For 9 crystals of four elements we calculated the Debye temperature, elastic constant C13 and maximum zone-centre phonon frequency without LO shift with PBEsol, using the unnamed code, and the results are collected in the table below.

| crystal | elastic Debye temperature (K) | C13 (GPa) | max. phonon at Γ, no LO shift (cm⁻¹) |
|---|---|---|---|
| Ta2Nb2VN5 (P-6m2) | 713.2 | 151 | 634.9 |
| Zn2SiGeP4 (I-4) | 458.9 | 64 | 467.5 |
| Zr3Al3Cu2Pd (P-62m) | 435.1 | 108 | 347.8 |
| TiTaAlRh (P4mm) | 399.2 | 120 | 304.3 |
| Ga3AsPN (P3m1) | 374.7 | 51 | 564.6 |
| Hf2CoCuGe2 (R3m) | 364.2 | 93 | 265.7 |
| Al3GaInSb5 (R3m) | 254.1 | 28 | 321.9 |
| MgPb2SeS2 (P-3m1) | 246.2 | 48 | 245.1 |
| SiGePb6O2 (P4/mmm) | 177.0 | 37 | 365.5 |

- The highest elastic constant C13 in the table belongs to Ta2Nb2VN5, at 151 GPa, while Al3GaInSb5 has the lowest, at 28 GPa.
- As a rule, though not in every case, the crystals with a higher elastic constant C13 are also those with a higher Debye temperature.
- TiTaAlRh and Zn2SiGeP4 run against this tendency. Although the elastic constant C13 of TiTaAlRh is higher, 120 GPa as against 64 GPa, its Debye temperature (399.2 K) is lower than that of Zn2SiGeP4 (458.9 K).